# Calculated basal-plane product of resistivity and mean free path, density and c-axis Drude plasma energy for crystals that contain niobium

For 8 crystals that contain niobium, we calculated the basal-plane product of resistivity and mean free path, density and c-axis Drude plasma energy with PBEsol in the unnamed code, and the results are gathered in the table below. We should keep in mind that the mean atomic mass comes from the formula alone, not from the calculations.

| crystal | structure | mean atomic mass (u) | basal-plane product of resistivity and mean free path (×10⁻¹⁶ Ω m²) | density (g/cm³) | c-axis Drude plasma energy (eV) |
|---|---|---|---|---|---|
| Ta2NbCN2 | P3m1 | 82.5 | 9.687 | 12.642 | 1.46 |
| TaNb2 | I4/mmm | 122.3 | 4.237 | 11.563 | 7.81 |
| NbRuMo2 | P4/mmm | 96.5 | 7.307 | 10.445 | 6.21 |
| HfNb2N3 | I4/mmm | 67.7 | 4.814 | 10.345 | 4.28 |
| TaNbVN3 | P-6 | 61.1 | 25.082 | 9.697 | 2.71 |
| Nb3CN2 | I4/mmm | 53.1 | 4.974 | 8.250 | 7.41 |
| Nb2VC3 | P-3m1 | 45.5 | 8.606 | 7.346 | 5.59 |
| NbGaN2 | P3m1 | 47.7 | 15.728 | 6.404 | 3.84 |

Among these crystals, TaNbVN3 has the largest basal-plane product of resistivity and mean free path, at 25.082 ×10⁻¹⁶ Ω m², and TaNb2 the smallest basal-plane product of resistivity and mean free path, at 4.237 ×10⁻¹⁶ Ω m². Crystals with a higher c-axis Drude plasma energy mostly have a smaller basal-plane product of resistivity and mean free path, although this is a tendency rather than a strict rule. Not every pair follows this. Although NbRuMo2 has a higher c-axis Drude plasma energy than HfNb2N3 (6.21 eV against 4.28 eV), its basal-plane product of resistivity and mean free path is larger (7.307 ×10⁻¹⁶ Ω m² against 4.814 ×10⁻¹⁶ Ω m²).